For 19 fluorine interstitials in crystals that contain oxygen we compute the maximum shift of a host atom and defect formation energy with SevenNet-0 in SevenNet. The table gives the values.

| crystal | crystal structure | defect | max. shift of a host atom (Å) | defect formation energy (eV) |
|---|---|---|---|---|
| HfTiO4 | P-42_1m | F interstitial, cell of 25 atoms | 2.4 | −0.057 |
| BaTiO3 | Amm2 | F interstitial, cell of 31 atoms | 1.9 | 0.283 |
| GaInO3 | P6_3/mmc | F interstitial, cell of 31 atoms | 1.6 | −0.328 |
| ZnAl3GaCdO8 | R3m | F interstitial, cell of 29 atoms | 1.1 | 0.977 |
| TaNbO5 | Pmm2 | F interstitial, cell of 29 atoms | 1.0 | −1.388 |
| La2Ti2O7 | Cmc2_1 | F interstitial, cell of 45 atoms | 0.8 | −1.515 |
| SiGeO4 | Cmmm | F interstitial, cell of 25 atoms | 0.7 | 2.838 |
| TiSn3O8 | C222 | F interstitial, cell of 37 atoms | 0.6 | −0.397 |
| RuO2 | P4_2/mnm | F interstitial, cell of 25 atoms | 0.6 | 0.175 |
| SnO2 | P4_2/mnm | F interstitial, cell of 25 atoms | 0.5 | 0.799 |
| Hf3TiO8 | I-42m | F interstitial, cell of 25 atoms | 0.4 | 0.519 |
| AlInO3 | R3c | F interstitial, cell of 41 atoms | 0.3 | 0.821 |
| ZnGeO3 | R-3 | F interstitial, cell of 41 atoms | 0.3 | 1.216 |
| Li2TaNbO6 | R3 | F interstitial, cell of 41 atoms | 0.2 | 0.282 |
| Sc3AlO6 | R3 | F interstitial, cell of 41 atoms | 0.2 | −0.201 |
| MgO | wurtzite | F interstitial, cell of 37 atoms | 0.2 | −0.675 |
| GaIn3O6 | R3 | F interstitial, cell of 41 atoms | 0.2 | −0.123 |
| LiAlO2 | R-3m | F interstitial, −0.75% biaxial strain in the (0001) plane, cell of 29 atoms | 0.2 | 1.147 |
| MgZnO2 | P3m1 | F interstitial, cell of 37 atoms | 0.2 | −0.994 |

The 5 crystals that contain titanium have a mean maximum shift of a host atom of 1.2 Å, and the others have one of 0.5 Å. For these crystals, knowing the maximum shift of a host atom tells us little about the defect formation energy. The defects are neutral, and their energies refer to atoms exchanged with the pure elements.